For 12 crystals of space group I-4m2, we calculated the volume per atom and density with PBEsol, running SIESTA. Here is what came out. The mean atomic mass needs no calculation, since the formula fixes it.

| crystal | volume per atom (Å³) | density (g/cm³) | mean atomic mass (u) |
|---|---|---|---|
| Ta2Nb2SiN2 | 13.8 | 10.402 | 86.3 |
| SnPb | 29.6 | 9.127 | 163.0 |
| TaWMo2Si8 | 13.6 | 7.943 | 65.1 |
| VWMo2Si8 | 13.2 | 6.840 | 54.3 |
| In2GeTe4 | 30.2 | 6.382 | 116.1 |
| WSi2SnO8 | 10.9 | 6.184 | 40.6 |
| Y2ScInN4 | 13.3 | 6.153 | 49.2 |
| ZnPb4Se5 | 35.6 | 6.017 | 128.9 |
| GaIn2SbAs2 | 28.9 | 5.473 | 95.2 |
| Ga2InAs3 | 24.9 | 5.335 | 79.8 |
| GeBiSbS4 | 23.7 | 5.313 | 75.9 |
| RbCa2AsSe | 38.8 | 2.732 | 63.9 |

Where the volume per atom is larger, the mean atomic mass is usually higher too. RbCa2AsSe and Ta2Nb2SiN2 go against this. The volume per atom of RbCa2AsSe is larger (38.8 Å³ versus 13.8 Å³), but its mean atomic mass, 63.9 u, is lower than the 86.3 u of Ta2Nb2SiN2. At the top end of the volume per atom column is RbCa2AsSe (38.8 Å³), and at the bottom end is WSi2SnO8 (10.9 Å³).